**Results for crystals of space group R-3 that contain tin: Debye temperature and bulk modulus**

For each of 6 crystals of space group R-3 that contain tin, the Debye temperature and bulk modulus were calculated with PBEsol using the unnamed plane-wave code and are given in the table below.

| crystal | elastic Debye temperature (K) | bulk modulus (GPa) |
|---|---|---|
| MgSnO3 | 551 | 151 |
| SnPb3O6 | 312 | 105 |
| La2SnPbO6 | 314 | 93 |
| CuAg5Sn6 | 207 | 77 |
| MgSnSe3 | 233 | 58 |
| Sn | 182 | 36 |

As a rule, the bulk modulus is higher for the crystals whose Debye temperature is higher. The tendency does not hold for La2SnPbO6 and SnPb3O6. Although La2SnPbO6 has the higher Debye temperature, 314 K against 312 K, its bulk modulus of 93 GPa is lower than the 105 GPa of SnPb3O6.

The Debye temperature ranges from 182 K for Sn to 551 K for MgSnO3. Averaged over the 3 crystals that contain oxygen, the Debye temperature is 392 K. Over the remaining crystals it is 207 K.